Defect formation energy and density of states near the Fermi level of point defects in crystals that contain palladium

The values in the following table are defect formation energy and density of states near the Fermi level for 13 point defects in crystals that contain palladium, all computed with PBEsol in VASP 6.6.1.

```
crystal      crystal structure                                                                                    defect  defect formation energy (eV)  DOS within 0.4 eV of the Fermi level (states/eV per atom)
PdPtGe                   P-62m                               Pt-on-Ge antisite (next to 3 Pd and 6 Pt), cell of 27 atoms                         3.259                                                       0.48
MgPd                 CsCl type                                                       Pd-on-Mg antisite, cell of 32 atoms                         2.212                                                       0.37
PdPtTe2Se2                  Pm                                      Te vacancy (next to 1 Pd and 2 Pt), cell of 23 atoms                         1.881                                                       0.42
FePdSi4                   R-3m                                                Si vacancy (7-fold site), cell of 23 atoms                         1.510                                                       0.47
NiPdSi2                 Pmn2_1                                                Si vacancy (site 2 of 2), cell of 31 atoms                         1.228                                                       0.27
PdPtSi2                 P2_1/m  Pd-on-Si antisite (site 2 of 2), −3% biaxial strain in the (010) plane, cell of 32 atoms                         1.159                                                       0.26
Na4AuPd3Pb4               C222                                                       Pd-on-Na antisite, cell of 24 atoms                         0.737                                                       0.39
PdSe2                     Pa-3                                                              Se vacancy, cell of 23 atoms                         0.729                                                       0.59
PdPtSiGe                Pmn2_1                                                       Pt-on-Ge antisite, cell of 32 atoms                         0.507                                                       0.26
PdTe                    P4_2/m                                         Te-on-Pd antisite (site 2 of 3), cell of 32 atoms                         0.353                                                       0.36
PdS                  NiAs type                      Pd vacancy, +2% biaxial strain in the (0001) plane, cell of 35 atoms                         0.341                                                       0.60
MgPd5P                  P4/mmm                                        Mg-on-Pd antisite (12-fold site), cell of 28 atoms                        -0.262                                                       0.24
Ni2Pd                    P-3m1                                                       Pd-on-Ni antisite, cell of 27 atoms                        -0.267                                                       1.47
```

The Pt-on-Ge antisite in PdPtGe has the highest defect formation energy here, at 3.259 eV, and the Pd-on-Ni antisite in Ni2Pd the lowest, at -0.267 eV. Across these crystals, the defect formation energy does not follow the density of states near the Fermi level in any obvious way. The mean defect formation energy is 1.702 eV for the 4 crystals that contain platinum and 0.731 eV for the rest.